# Computed minimum optical phonon frequency, elastic constant C12, transverse speed of sound and mean nearest-neighbour distance across crystals of space group I-4m2

Below are 6 crystals of space group I-4m2 with their minimum optical phonon frequency, elastic constant C12, transverse speed of sound and mean nearest-neighbour distance, as calculated in UPET 0.3.1 with PET-MAD-S 1.6.

```
crystal   min. optical phonon at Γ (cm⁻¹)  C12 (GPa)  transverse speed of sound (km/s)  mean nearest-neighbour distance (Å)
ScBSe3                                 42         71                               3.0                                 2.33
Al2BAs2P                              123         26                               4.0                                 2.27
Al5As2P3                               81         26                               3.9                                 2.40
AlGa4P5                                77         26                               3.6                                 2.36
AlGa4As5                               61         21                               2.9                                 2.46
AlGa4Sb5                               45         19                               2.3                                 2.66
```

There is a rough trend that the minimum optical phonon frequency is higher where the transverse speed of sound is higher. ScBSe3 and AlGa4As5 do not follow this. The transverse speed of sound of ScBSe3 is higher (3.0 km/s versus 2.9 km/s), but its minimum optical phonon frequency of 42 cm⁻¹ is lower than the 61 cm⁻¹ of AlGa4As5. The highest transverse speed of sound in the table belongs to Al2BAs2P (4.0 km/s), the lowest transverse speed of sound to AlGa4Sb5 (2.3 km/s).